# Table of minimum direct gaps for crystals that contain germanium

For 7 crystals that contain germanium, the table gives the minimum direct gaps as calculated with rSCAN. The calculations were run in VASP. Before these calculations, the structures had been relaxed with a different method, rVV10. The mean atomic mass is taken from the formula of each crystal and does not come from the calculations.

| crystal | mean atomic mass (u) | minimum direct gap (eV) |
|---|---|---|
| MgGe2Br6 (P-3m1) | 72.1 | 2.64 |
| CdGe2Br6 (P-3m1) | 81.9 | 2.53 |
| GeSnSe2 (Pmc2_1) | 87.3 | 1.19 |
| Zn3GeO4 (R3m) | 41.6 | 1.14 |
| GeBi3SbS7 (P3m1) | 87.1 | 0.74 |
| GeBi3SbTe7 (P3m1) | 142.9 | 0.51 |
| GeBi3SbSe7 (P3m1) | 114.5 | 0.41 |

As a general tendency, the minimum direct gap and the mean atomic mass move in opposite directions: crystals whose minimum direct gap is larger usually have a lower mean atomic mass. Zn3GeO4 and CdGe2Br6 are one counterexample. The minimum direct gap of CdGe2Br6 (2.53 eV) is larger than that of Zn3GeO4 (1.14 eV), but the mean atomic mass of CdGe2Br6 (81.9 u) is higher than that of Zn3GeO4 (41.6 u). Taken together, the 3 crystals in the table that contain antimony have a mean minimum direct gap of 0.55 eV. For the other crystals, the mean is 1.88 eV. In the series GeBi3SbS7 0.74 eV, GeBi3SbSe7 0.41 eV, GeBi3SbTe7 0.51 eV, only one element changes, moving down a group of the periodic table, but the minimum direct gap neither rises nor falls all the way.